# Net spin moment per atom and work function of films with (110) faces

For 13 films with (110) faces, the table gives the net spin moment per atom and work function as r2SCAN calculations in the unnamed plane-wave code yield them. The crystal structures rest on a relaxation with PBEsol, carried out before the present calculations.

<table>
<tr><th>crystal</th><th>crystal structure</th><th>film</th><th>net moment per atom (μB)</th><th>work function (eV)</th></tr>
<tr><td>NdB6(110)</td><td>Pm-3m</td><td>8.7 Å</td><td>0.51</td><td>5.1</td></tr>
<tr><td>MnNi2Sn(110)</td><td>Heusler</td><td>8.4 Å</td><td>1.19</td><td>4.5</td></tr>
<tr><td>LiMnPd2(110)</td><td>Heusler</td><td>8.5 Å</td><td>1.19</td><td>4.0</td></tr>
<tr><td>EuO(110)</td><td>rock salt</td><td>8.8 Å</td><td>3.50</td><td>2.5</td></tr>
<tr><td>GdCd(110)</td><td>CsCl type</td><td>5.3 Å</td><td>4.04</td><td>3.4</td></tr>
<tr><td>GdS(110)</td><td>rock salt</td><td>7.8 Å</td><td>3.66</td><td>2.9</td></tr>
<tr><td>Ni3Pd(110)</td><td>–</td><td>8 Å, Pd at the surface</td><td>0.69</td><td>4.8</td></tr>
<tr><td>FeNi(110)</td><td>P4/mmm</td><td>5.2 Å</td><td>1.87</td><td>4.7</td></tr>
<tr><td>CoNiPd2(110)</td><td>Pmm2</td><td>6.4 Å</td><td>0.93</td><td>4.9</td></tr>
<tr><td>CoCu2(110)</td><td>I4/mmm</td><td>6.9 Å</td><td>0.60</td><td>4.5</td></tr>
<tr><td>MnFeNiPt(110)</td><td>P4mm</td><td>9.5 Å</td><td>2.06</td><td>4.6</td></tr>
<tr><td>CoCuPt2(110)</td><td>Pmmm</td><td>6.5 Å</td><td>0.69</td><td>5.1</td></tr>
<tr><td>MnCoNiPd(110)</td><td>–</td><td>8 Å, Co at the surface</td><td>1.73</td><td>4.7</td></tr>
</table>

As a rule, the crystals with the larger work function show the smaller net spin moment per atom. One exception involves FeNi(110) and CoCu2(110). Although FeNi(110) has the larger work function, with 4.7 eV against 4.5 eV, its net spin moment per atom of 1.87 μB is larger than that of CoCu2(110), 0.60 μB.

At the top of the range in net spin moment per atom stands GdCd(110) with 4.04 μB. At the bottom stands NdB6(110) with 0.51 μB. A mean net spin moment per atom of 0.99 μB characterizes the 4 crystals that contain cobalt, while the remaining crystals average 2.08 μB.